# Crystals of space group P6_3mc that contain selenium: volume per atom, formation energy and density

The table below lists the volume per atom, formation energy and density of 9 crystals of space group P6_3mc that contain selenium, all calculated with PET-OMat-S in UPET.

```
crystal   volume per atom (Å³)  formation energy (eV/atom)  density (g/cm³)
Cd2TeSe                   33.1                     -0.5269             5.42
K6ZnSe4                   33.4                     -1.0871             2.79
Cd2SeS                    28.0                     -0.6294             4.98
ZnHgSe2                   27.1                     -0.4198             6.50
Zn2SeS                    21.9                     -0.7524             4.59
ZnSe                      23.6                     -0.7107             5.07
Cd4TeSe3                  31.4                     -0.5773             5.38
Zn3SeS2                   21.3                     -0.7708             4.40
CdPbSe2                   31.6                     -0.5128             6.27
```

In general, the formation energy and the density go up together, although not in every case. Cd2SeS and ZnSe depart from this pattern. The formation energy is higher for Cd2SeS (-0.6294 eV/atom) than for ZnSe (-0.7107 eV/atom), yet the density of Cd2SeS, at 4.98 g/cm³, is lower than the 5.07 g/cm³ found for ZnSe.